We calculated the volume per atom and density of 12 crystals of space group Amm2 that contain nitrogen at the PET-OMat-S level with UPET 0.3.1. The values are listed in the table below. Unlike the other columns, the mean atomic mass is obtained from the formula alone and not from the calculations.

| crystal | mean atomic mass (u) | volume per atom (Å³) | density (g/cm³) |
|---|---|---|---|
| Ta2V3CN4 | 58.3 | 9.7 | 9.961 |
| Nb3V2N5 | 45.1 | 10.2 | 7.369 |
| TiNbMoN3 | 46.5 | 10.3 | 7.472 |
| Ta5Nb3N8 | 81.0 | 10.8 | 12.432 |
| Ta2WCN2 | 97.6 | 10.8 | 14.942 |
| Hf3Ti2NbN6 | 67.3 | 10.9 | 10.226 |
| Nb2WCN2 | 68.3 | 11.0 | 10.343 |
| Ta2Nb3CN4 | 70.9 | 11.2 | 10.541 |
| Sc6AlIn3N10 | 39.1 | 11.8 | 5.517 |
| Zr3Hf2TiC2N4 | 63.2 | 11.9 | 8.800 |
| Zr2HfTi5N4 | 54.7 | 13.8 | 6.590 |
| Ta2SN | 102.0 | 14.2 | 11.939 |

Crystals with a higher density generally also have a higher mean atomic mass, although the trend is not without exceptions. A comparison of Ta2V3CN4 and Zr3Hf2TiC2N4 runs against this tendency. Ta2V3CN4 has the higher density of the two (9.961 g/cm³ against 8.800 g/cm³), while its mean atomic mass (58.3 u) is lower than that of Zr3Hf2TiC2N4 (63.2 u). Because density equals the mean atomic mass divided by the volume per atom, the larger volume per atom of Zr3Hf2TiC2N4 (11.9 Å³, compared with 9.7 Å³ for Ta2V3CN4) makes it the less dense of the two, even though its atoms are heavier. The mean density is 11.963 g/cm³ for the 5 crystals that contain tantalum and 8.045 g/cm³ for those that do not.